### Computed minimum optical phonon frequency and lattice parameter a of crystals of space group F-43m that contain osmium

All 7 crystals of space group F-43m that contain osmium in the table were calculated in GPAW with PBEsol, and the minimum optical phonon frequency and lattice parameter a given are the resulting values.

```
crystal  min. optical phonon at Γ (cm⁻¹)  a (Å)
LaYMgOs                               69  7.153
LuYAuOs                               85  6.830
LuYMgOs                               93  6.911
LuYAgOs                               96  6.832
LuYZnOs                               97  6.770
LuYCuOs                              104  6.698
YMgScOs                              105  6.801
```

Crystals with a larger lattice parameter a mostly show a lower minimum optical phonon frequency, with some exceptions. One exception is LuYMgOs against LuYAuOs: LuYMgOs has the larger lattice parameter a (6.911 Å against 6.830 Å), yet its minimum optical phonon frequency is higher, at 93 cm⁻¹ compared with 85 cm⁻¹. Taking only the 3 crystals that contain magnesium, the mean lattice parameter a is 6.955 Å. For the others it is 6.782 Å.